## Calculated minimum direct gap and density of crystals of space group Fd-3m

Listed below are minimum direct gap and density of 9 crystals of space group Fd-3m. Every value was calculated with PBEsol using VASP.

```
crystal,minimum direct gap (eV),density (g/cm³)
Ir2Pb2O7,0.500,11.179
Pb2Bi2O7,1.919,9.702
Ge2Bi2O7,2.921,8.522
Lu2Si2O7,5.197,7.978
PbS2,0.293,5.859
SnSe2,0.358,5.792
AgNbO3,1.392,5.791
ScGaN2,1.398,5.744
Y2Ti2O7,2.836,5.043
```

With 5.197 eV, Lu2Si2O7 has the largest minimum direct gap in the table, while PbS2 has the smallest, 0.293 eV. In this table the minimum direct gap and the density show no clear relation. A mean minimum direct gap of 2.461 eV belongs to the 6 crystals that contain oxygen. For the remaining crystals it is 0.683 eV.